The table below lists the work function and density of states near the Fermi level of 11 films that contain niobium, calculated with r2SCAN in the unnamed plane-wave code. The relaxation of the structures was carried out with PBE, before the calculations reported here.

```
crystal          crystal structure                    film  work function (eV)  DOS within 0.2 eV of the Fermi level (states/eV per atom)
SrNb2PbO6(100)               I-42m                   8.6 Å                 3.3                                                      0.248
HfNbCN(11-20)                  R3m                   8.0 Å                 3.3                                                      0.372
NbW2MoSi8(100)                   –  9 Å, Nb at the surface                 4.0                                                      0.422
TaNbCN(11-20)                  R3m                   9.5 Å                 3.8                                                      0.436
HfNb2VC4(11-20)                R3m                   4.7 Å                 3.9                                                      0.482
Nb4PC2S(11-20)               P-6m2                   5.0 Å                 4.0                                                      0.499
TiNb4N5(110)                I4/mmm                   4.4 Å                 2.9                                                      0.563
NbMo2CN2(11-20)               P3m1                   4.4 Å                 4.0                                                      0.596
HfNbAl6(010)                  C2/m                   3.9 Å                 4.2                                                      0.604
TiNbGe4(010)                  Amm2                   5.6 Å                 4.6                                                      0.732
Nb2W3(010)                    Fmmm                   6.8 Å                 4.8                                                      0.986
```

At the top of the range in density of states near the Fermi level sits Nb2W3(010) with 0.986 states/eV per atom, and at the bottom SrNb2PbO6(100) with 0.248 states/eV per atom. The density of states near the Fermi level and the work function broadly follow each other in this table: where one is higher, the other is mostly larger. Compare TiNb4N5(110) and NbW2MoSi8(100): TiNb4N5(110) has a higher density of states near the Fermi level, 0.563 states/eV per atom against 0.422 states/eV per atom, and still its work function of 2.9 eV is smaller than the 4.0 eV of NbW2MoSi8(100).